The table below gives the maximum atomic spin moment, mean nearest-neighbour distance and density of 11 elemental crystals, calculated with PBE in the unnamed plane-wave code.

| crystal | max. spin moment of an atom (μB) | mean nearest-neighbour distance (Å) | density (g/cm³) |
|---|---|---|---|
| Mn (Fmmm) | 1.4 | 2.427 | 8.14 |
| Ni (I4/mmm) | 0.1 | 2.427 | 8.94 |
| Rh (Fd-3m) | 0.8 | 2.666 | 11.32 |
| Ir (bcc) | 0.5 | 2.696 | 21.17 |
| Fe (I4/mmm) | 1.5 | 2.421 | 8.59 |
| Fe (bcc) | 2.2 | 2.453 | 8.16 |
| Co (hcp) | 1.7 | 2.477 | 9.02 |
| Ni (bcc) | 0.6 | 2.426 | 8.87 |
| Nd (P6_3/mmc) | 3.8 | 3.640 | 6.88 |
| Co (bcc) | 1.8 | 2.432 | 8.84 |
| Co (I-43m) | 1.8 | 2.312 | 8.83 |

Of the crystals listed, Nd has the largest maximum atomic spin moment, at 3.8 μB, and Ni (I4/mmm) the smallest maximum atomic spin moment, at 0.1 μB. The maximum atomic spin moment and the density broadly move in opposite directions: entries whose maximum atomic spin moment is larger mostly have a density that is lower. An exception is Co (bcc) compared with Mn: although the maximum atomic spin moment of Co (bcc) is larger (1.8 μB against 1.4 μB), its density is higher (8.84 g/cm³ against 8.14 g/cm³). Another exception is found in Rh and Ni (I4/mmm). Although Rh has the larger maximum atomic spin moment, at 0.8 μB compared with 0.1 μB, its density is higher, being 11.32 g/cm³ against 8.94 g/cm³ for Ni (I4/mmm).

The densities are probably slightly low, since PBE usually gives volumes somewhat larger than measured.